## Crystals of the CdI2 type: density and lattice parameter a

Set: 6 crystals of the CdI2 type. Quantities: density and lattice parameter a. Source: HSE06+D3 calculations in VASP 6.6.1. Mean atomic mass is a property of the formula, not an output of the calculations.

| crystal | density (g/cm³) | a (Å) | mean atomic mass (u) |
|---|---|---|---|
| NiO2 | 5.0 | 2.7606 | 30.2 |
| TiS2 | 3.2 | 3.3869 | 37.3 |
| SiSe2 | 4.8 | 3.4580 | 62.0 |
| ZrS2 | 3.7 | 3.6608 | 51.8 |
| SnSe2 | 5.7 | 3.8138 | 92.2 |
| HgCl2 | 5.7 | 3.9405 | 90.5 |

The lattice parameter a is largest for HgCl2 and smallest for NiO2. The two values are 3.9405 Å and 2.7606 Å. In most cases, where the lattice parameter a is larger, the mean atomic mass is higher. The trend fails for ZrS2 against SiSe2. Lattice parameter a: 3.6608 Å and 3.4580 Å. Mean atomic mass: 51.8 u and 62.0 u. The mean atomic mass of ZrS2 is lower despite the larger lattice parameter a.